The table lists effective hole mass and band gap for 6 crystals that contain carbon, calculated with LDA in ABINIT. These calculations start from structures that had already been relaxed with r2SCAN.

<table>
<tr><th>crystal</th><th>hole mass (mₑ)</th><th>band gap (eV)</th></tr>
<tr><td>GeC (zinc blende)</td><td>0.343</td><td>1.61</td></tr>
<tr><td>SiC (zinc blende)</td><td>0.500</td><td>1.33</td></tr>
<tr><td>ZrSiC2 (R3m)</td><td>0.777</td><td>0.94</td></tr>
<tr><td>Si2GeC (I-42d)</td><td>0.795</td><td>0.47</td></tr>
<tr><td>SnC (zinc blende)</td><td>0.181</td><td>0.82</td></tr>
<tr><td>TiSiC2 (R3m)</td><td>1.370</td><td>1.22</td></tr>
</table>

Knowing the effective hole mass of a crystal in this table tells little about its band gap. The effective hole mass drops steadily along SiC 0.500 mₑ, GeC 0.343 mₑ, SnC 0.181 mₑ, where a single element is replaced by the next one down its group.